### Crystals of space group I-4m2: formation energy, volume per atom and density

The table below lists the formation energy, volume per atom and density of 16 crystals of space group I-4m2, calculated with SevenNet-l3i5 in SevenNet 0.13.0. The mean atomic mass is listed for reference and follows from the formula, not from any calculation.

| crystal | mean atomic mass (u) | formation energy (eV/atom) | volume per atom (Å³) | density (g/cm³) |
|---|---|---|---|---|
| HfTaNiSi2 | 94.9 | -0.477 | 15.8 | 9.95 |
| GdPdRuSi2 | 84.2 | -0.885 | 17.1 | 8.20 |
| AlCuAg2 | 76.6 | -0.063 | 15.7 | 8.12 |
| TlAgTe2 | 141.9 | -0.047 | 30.4 | 7.75 |
| MnNiSb | 78.5 | -0.244 | 17.1 | 7.64 |
| GeBi2Te4 | 143.0 | -0.093 | 34.2 | 6.95 |
| ZnHg2Te2Se | 133.5 | -0.281 | 32.3 | 6.86 |
| AgSbTeSe | 109.1 | -0.062 | 26.4 | 6.85 |
| GeBi2Se4 | 115.2 | -0.247 | 28.2 | 6.78 |
| HfTiGe2O8 | 41.6 | -2.379 | 11.3 | 6.11 |
| GeBi2S4 | 88.4 | -0.222 | 25.1 | 5.84 |
| HfTi2GeO8 | 39.6 | -2.547 | 11.8 | 5.57 |
| LaNb2InO7 | 50.1 | -2.538 | 16.7 | 4.99 |
| ZrVN2Cl | 41.1 | -0.839 | 15.2 | 4.49 |
| Zn5TeS4 | 58.3 | -0.715 | 22.0 | 4.40 |
| Al5In2As7 | 63.5 | -0.414 | 25.3 | 4.17 |

TlAgTe2 has the highest formation energy in the table, -0.047 eV/atom, and HfTi2GeO8 the lowest, -2.547 eV/atom. In most cases, the crystal with the higher formation energy also has the higher mean atomic mass. An example that does not fit is AlCuAg2, whose formation energy (-0.063 eV/atom) is higher than that of ZnHg2Te2Se (-0.281 eV/atom), although its mean atomic mass (76.6 u) is lower than that of ZnHg2Te2Se (133.5 u). A further exception is MnNiSb compared with HfTaNiSi2. The formation energy of MnNiSb is higher (-0.244 eV/atom versus -0.477 eV/atom), while its mean atomic mass is lower (78.5 u versus 94.9 u). The mean formation energy is -2.488 eV/atom among the 3 crystals that contain oxygen and -0.353 eV/atom among all others.